# Density, Poisson's ratio, volume per atom and minimum optical phonon frequency across crystals that contain selenium

What we had here were 18 crystals that contain selenium, and for each of them we calculated the density, Poisson's ratio, volume per atom and minimum optical phonon frequency with PET-OMat-S+D3(BJ), using UPET.

<table>
<tr><th>crystal</th><th>structure</th><th>density (g/cm³)</th><th>Poisson's ratio</th><th>volume per atom (Å³)</th><th>min. optical phonon at Γ (cm⁻¹)</th></tr>
<tr><td>Ga3In3Te2Se4</td><td>Cm</td><td>5.407</td><td>0.26</td><td>28.8</td><td>37</td></tr>
<tr><td>Ga3In3Te4Se2</td><td>Cm</td><td>5.428</td><td>0.26</td><td>31.2</td><td>34</td></tr>
<tr><td>Zn2Hg3Te4Se</td><td>Cm</td><td>7.086</td><td>0.34</td><td>31.0</td><td>17</td></tr>
<tr><td>ScSb3Te2Se4</td><td>Cm</td><td>5.990</td><td>0.26</td><td>27.2</td><td>41</td></tr>
<tr><td>Al3Ga5Se8</td><td>P3m1</td><td>4.500</td><td>0.25</td><td>24.5</td><td>13</td></tr>
<tr><td>Mo2TeSeS2</td><td>Cm</td><td>6.591</td><td>0.23</td><td>19.4</td><td>110</td></tr>
<tr><td>Hf3SeS5</td><td>R3</td><td>6.474</td><td>0.22</td><td>22.1</td><td>53</td></tr>
<tr><td>MoTeSe</td><td>R3m</td><td>7.721</td><td>0.22</td><td>21.7</td><td>139</td></tr>
<tr><td>Mg5TeSe4</td><td>I-4m2</td><td>3.450</td><td>0.37</td><td>27.2</td><td>39</td></tr>
<tr><td>W4Te3Se5</td><td>Pm</td><td>9.565</td><td>0.24</td><td>21.9</td><td>21</td></tr>
<tr><td>In5CuSe4S4</td><td>Cmm2</td><td>4.973</td><td>0.28</td><td>25.8</td><td>38</td></tr>
<tr><td>W2TeSe3</td><td>Imm2</td><td>9.534</td><td>0.23</td><td>21.3</td><td>20</td></tr>
<tr><td>Ga8Te2Se3S3</td><td>Cm</td><td>4.794</td><td>0.27</td><td>24.8</td><td>41</td></tr>
<tr><td>Zn2CdTe2Se</td><td>I-4m2</td><td>5.657</td><td>0.31</td><td>28.2</td><td>42</td></tr>
<tr><td>GaIn3Se3S</td><td>Cm</td><td>5.196</td><td>0.26</td><td>27.3</td><td>43</td></tr>
<tr><td>In8TeSe6S</td><td>R3m</td><td>5.417</td><td>0.27</td><td>29.7</td><td>39</td></tr>
<tr><td>Zn2HgTe2Se</td><td>I-4m2</td><td>6.487</td><td>0.32</td><td>28.4</td><td>24</td></tr>
<tr><td>W3MoTe2Se6</td><td>Pmm2</td><td>9.005</td><td>0.24</td><td>21.2</td><td>22</td></tr>
</table>

When we split the table, the 3 crystals that contain zinc averaged a Poisson's ratio of 0.32 and the rest one of 0.26. On the whole, Poisson's ratio and volume per atom moved together here. Where the Poisson's ratio was higher, the volume per atom was mostly larger. One exception was Mg5TeSe4 against Ga3In3Te4Se2. Mg5TeSe4 had the higher Poisson's ratio (0.37 against 0.26), yet its volume per atom was smaller, 27.2 Å³ against 31.2 Å³.